The table holds calculated volume per atom and formation energy. It covers 11 crystals that contain thallium. The calculations used PBE+D3(BJ) in GPAW.

| crystal | structure | volume per atom (Å³) | formation energy (eV/atom) |
|---|---|---|---|
| Ga2Tl2TeSe3 | P3m1 | 28.48 | −0.2778 |
| GaTlSeS | R3m | 25.47 | −0.3700 |
| InTlS3 | R3m | 22.34 | −0.4150 |
| GaTlTeSe | P6_3mc | 29.86 | −0.2046 |
| Ga2Tl2Se3S | P3m1 | 26.73 | −0.3467 |
| GaTlS2 | P-6m2 | 24.54 | −0.4293 |
| InTlSe3 | R3m | 25.03 | −0.3050 |
| InTlTe3 | R3m | 30.20 | −0.1383 |
| GaTlSe2 | P-6m2 | 27.55 | −0.3276 |
| GaTlSeS | P3m1 | 25.80 | −0.3739 |
| GaTlSeS | P-6m2 | 25.95 | −0.3764 |

The volume per atom and the formation energy tend to rise together. A larger volume per atom usually comes with a higher formation energy. Compare GaTlSeS (P-6m2) and InTlSe3. The volume per atom of GaTlSeS (P-6m2) is larger: 25.95 Å³ against 25.03 Å³. But its formation energy is lower: −0.3764 eV/atom against −0.3050 eV/atom. One element moves down its group in the series InTlS3 −0.4150 eV/atom, InTlSe3 −0.3050 eV/atom, InTlTe3 −0.1383 eV/atom. The formation energy increases at every step.